Density of states near the Fermi level, electron mean free path at 300 K and mean nearest-neighbour distance of crystals of three elements

All density of states near the Fermi level, electron mean free path at 300 K and mean nearest-neighbour distance values in the following table come from r2SCAN calculations in the unnamed code. The table covers 7 crystals of three elements.

| crystal | DOS within 0.2 eV of the Fermi level (states/eV per atom) | electron mean free path at 300 K (nm) | mean nearest-neighbour distance (Å) |
|---|---|---|---|
| HfNbSi (P3m1) | 0.58 | 4.6 | 2.565 |
| Al2WMo5 (P-4m2) | 0.44 | 6.5 | 2.545 |
| Ta6CN2 (P-31m) | 0.30 | 6.6 | 2.159 |
| TiTaAl2 (P4/mmm) | 0.60 | 8.2 | 2.821 |
| CoPtSi2 (Pmc2_1) | 0.20 | 9.3 | 2.286 |
| TiTaN (P3m1) | 0.26 | 12.3 | 2.123 |
| ZrTiC2 (R-3m) | 0.14 | 18.4 | 2.242 |

As a rule, where the density of states near the Fermi level is higher, the electron mean free path at 300 K is shorter. Not every pair fits. The electron mean free path at 300 K of TiTaAl2 is longer than that of Al2WMo5 (8.2 nm against 6.5 nm), although the density of states near the Fermi level of TiTaAl2 is higher (0.60 states/eV per atom against 0.44 states/eV per atom). No crystal in the table has an electron mean free path at 300 K above that of ZrTiC2 (18.4 nm) or below that of HfNbSi (4.6 nm).